**Results for crystals that contain manganese: Poisson's ratio, maximum zone-centre phonon frequency without LO shift and maximum atomic spin moment**

This table lists the Poisson's ratio, maximum zone-centre phonon frequency without LO shift and maximum atomic spin moment of 11 crystals that contain manganese, calculated with PBE in the unnamed code.

<table>
<tr><th>crystal</th><th>structure</th><th>Poisson's ratio</th><th>max. phonon at Γ, no LO shift (cm⁻¹)</th><th>max. spin moment of an atom (μB)</th></tr>
<tr><td>MnNi2Sn</td><td>Heusler</td><td>0.3820</td><td>207.8</td><td>3.55</td></tr>
<tr><td>BaMnBiP</td><td>I4/mmm</td><td>0.2367</td><td>246.0</td><td>3.46</td></tr>
<tr><td>SrMn2O4</td><td>I4_1/a</td><td>0.3294</td><td>663.7</td><td>2.95</td></tr>
<tr><td>Na2MnFeF6</td><td>C2/m</td><td>0.3418</td><td>416.9</td><td>4.20</td></tr>
<tr><td>BaMnBiSb</td><td>I4/mmm</td><td>0.2351</td><td>189.4</td><td>3.83</td></tr>
<tr><td>MnSi2</td><td>I4/mmm</td><td>0.2288</td><td>484.6</td><td>1.02</td></tr>
<tr><td>Ba2MnO3</td><td>C2/c</td><td>0.3076</td><td>538.1</td><td>3.68</td></tr>
<tr><td>MnFe6Co</td><td>P4/mmm</td><td>0.2897</td><td>319.4</td><td>2.34</td></tr>
<tr><td>Mn7FeNi8</td><td>Fmmm</td><td>0.3615</td><td>277.1</td><td>3.46</td></tr>
<tr><td>Mn2Pd</td><td>P-3m1</td><td>0.2618</td><td>253.3</td><td>3.45</td></tr>
<tr><td>Mn4P</td><td>Pm-3m</td><td>0.3123</td><td>548.6</td><td>4.13</td></tr>
</table>

In this table, the maximum zone-centre phonon frequency without LO shift and the Poisson's ratio don't seem to be related in any clear way. The maximum zone-centre phonon frequency without LO shift ranges from 189.4 cm⁻¹ for BaMnBiSb up to 663.7 cm⁻¹ for SrMn2O4.